I calculated the formation energy and mean nearest-neighbour distance of 13 crystals of space group P3m1 that contain phosphorus with PBE. The program used was VASP. The results are collected in the table. The calculations did not produce the mean atomic mass. It was worked out from the formula.

| crystal | formation energy (eV/atom) | mean atomic mass (u) | mean nearest-neighbour distance (Å) |
|---|---|---|---|
| InB2P3 | -0.0633 | 38 | 2.061 |
| AlInBiP | -0.0223 | 95 | 2.616 |
| Al3PN4 | -0.7079 | 21 | 1.881 |
| Al5InP3N3 | -0.4935 | 32 | 2.092 |
| AlB2P3 | -0.2370 | 24 | 2.034 |
| Ga8Sb3As3P2 | -0.2331 | 76 | 2.502 |
| Al3B3PN5 | -0.8212 | 18 | 1.706 |
| Al8Bi3Sb3P2 | -0.1092 | 79 | 2.606 |
| Al3Sb3As5P | -0.0591 | 71 | 2.537 |
| CeZnCuP2 | -0.7473 | 66 | 2.508 |
| Ga4In4Sb4As3P | -0.1891 | 93 | 2.565 |
| AlGa3Sb3P | -0.1575 | 79 | 2.575 |
| GaB2P3 | -0.1814 | 31 | 2.030 |

Crystals with a higher mean atomic mass tend to have a larger mean nearest-neighbour distance as well. This is a general trend and not a strict rule. Comparing Ga4In4Sb4As3P and Al8Bi3Sb3P2 shows an exception. The mean atomic mass is higher for Ga4In4Sb4As3P (93 u) than for Al8Bi3Sb3P2 (79 u). The mean nearest-neighbour distance, however, is smaller for Ga4In4Sb4As3P (2.565 Å) than for Al8Bi3Sb3P2 (2.606 Å). In the series AlB2P3 2.034 Å, GaB2P3 2.030 Å, InB2P3 2.061 Å, one element is replaced by the next one down its group. The mean nearest-neighbour distance rises at some steps and falls at others.